Listed below are the calculated effective hole mass and maximum zone-centre phonon frequency without LO shift of 8 crystals that contain barium. The calculations were done with PBEsol in VASP.

```
crystal            hole mass (mₑ)  max. phonon at Γ, no LO shift (cm⁻¹)
BaHfAs2O8 (P-3m1)             1.9                                   987
BaTa2O6 (Pbam)                1.7                                   825
Ba2ScTaO6 (Fm-3m)             1.3                                   813
Ba3SnO4 (Amm2)                0.7                                   473
BaCa2S3 (P-3m1)               0.5                                   298
BaMgS2 (R-3m)                 0.4                                   261
BaBeTe2 (R-3m)                0.2                                   243
Ba3GeTe4 (Pm-3m)              0.4                                   126
```

In most cases, a higher maximum zone-centre phonon frequency without LO shift goes together with a larger effective hole mass. The trend does not hold for BaBeTe2 and Ba3GeTe4. Although BaBeTe2 has the higher maximum zone-centre phonon frequency without LO shift of the two (243 cm⁻¹ against 126 cm⁻¹), its effective hole mass is smaller than that of Ba3GeTe4 (0.2 mₑ against 0.4 mₑ). The mean effective hole mass is 1.4 mₑ for the 4 crystals that contain oxygen and 0.4 mₑ for all other entries. Among the crystals in the table, BaHfAs2O8 has the largest effective hole mass (1.9 mₑ) and BaBeTe2 has the smallest effective hole mass (0.2 mₑ).